**Crystals that contain nitrogen: effective hole mass, Young's modulus and mean nearest-neighbour distance**

Table below has 8 crystals that contain nitrogen. Columns: effective hole mass, Young's modulus and mean nearest-neighbour distance. All values calculated with PBEsol in the unnamed code.

```
crystal      structure  hole mass (mₑ)  Young's modulus (GPa)  mean nearest-neighbour distance (Å)
AsNO        I2_12_12_1           2.145                     65                                 1.75
Ba2ZnAsN        P2_1/m           0.268                     62                                 2.34
ScAlN2          P4/mmm           0.270                    423                                 2.14
Ge3Sn3N8            C2           1.499                    148                                 1.89
Sc2AlInN4           Cm           0.507                    331                                 2.15
Sc2AlN3         P2_1/m           0.430                    379                                 2.13
Sc4Al3InN8        P2/m           0.329                    377                                 2.13
Sc3GaIn2N6        P3m1           0.585                    120                                 2.07
```

Largest value of effective hole mass is for AsNO (2.145 mₑ). Smallest is for Ba2ZnAsN (0.268 mₑ). As mean nearest-neighbour distance goes up, effective hole mass mostly goes down. A few rows do not fit.

Not all pairs follow. For Sc2AlInN4, mean nearest-neighbour distance is 2.15 Å and effective hole mass is 0.507 mₑ. For Sc4Al3InN8, mean nearest-neighbour distance is 2.13 Å and effective hole mass is 0.329 mₑ. So the larger mean nearest-neighbour distance comes with the larger effective hole mass here. 5 crystals contain scandium. Their mean effective hole mass is 0.424 mₑ. The others average 1.304 mₑ.